### Distance to the site's neighbours and change in volume per atom for a set of point defects in crystals that contain nickel

Here you find 15 point defects in crystals that contain nickel with their distance to the site's neighbours and change in volume per atom, all calculated with EAM using LAMMPS 22 Jul 2025.

| crystal | crystal structure | defect | mean distance to neighbours (Å) | change in volume (%) |
|---|---|---|---|---|
| FeNi | C2 | 16.7% Co | 2.5137 | −0.6 |
| FeNiPdPt | Pmmm | 25% Al | 2.6592 | 1.2 |
| Fe3CoNi2 | P3m1 | 25% Pt | 2.6326 | −0.3 |
| Ta2Ni | I4/mcm | 25% Co | 2.5965 | 0.5 |
| FeNi3 | I4/mmm | 20% Cu | 2.5163 | 0.1 |
| Ti3Ni4 | R-3 | 12.5% Pt | 2.6834 | 1.2 |
| Ni3Pt4 | Cm | 8.33% Ag | 2.6923 | 1.8 |
| Fe4CoNi3 | Cmmm | 16.7% Pt | 2.5449 | 0.5 |
| Co3Ni4Pt | P4/mmm | 12.5% Cu | 2.5593 | 0.3 |
| NiCu | R-3m | 12.5% Au | 2.5567 | 2.7 |
| NiPd | R-3m | 25% Co | 2.6530 | 0.0 |
| Zr2Ni | I4/mcm | Fe-doped, cell of 24 atoms | 2.7102 | 0.2 |
| Ni5Pt2 | R-3m | 5% Fe | 2.5619 | 0.1 |
| FeNiPt2 | P4/mmm | 12.5% Co | 2.6228 | 0.0 |
| FeCoNi | Imm2 | Al-doped, cell of 27 atoms | 2.5592 | 1.6 |

Change in volume per atom does not follow distance to the site's neighbours here in any way I can make out. The distance to the site's neighbours of Co3Ni4Pt with 12.5% Cu (2.5593 Å) is close to that of NiCu with 12.5% Au (2.5567 Å). Their changes in volume per atom, 0.3 % and 2.7 %, differ clearly. The distance to the site's neighbours ranges from 2.5137 Å for FeNi with 16.7% Co up to 2.7102 Å for Fe-doped Zr2Ni.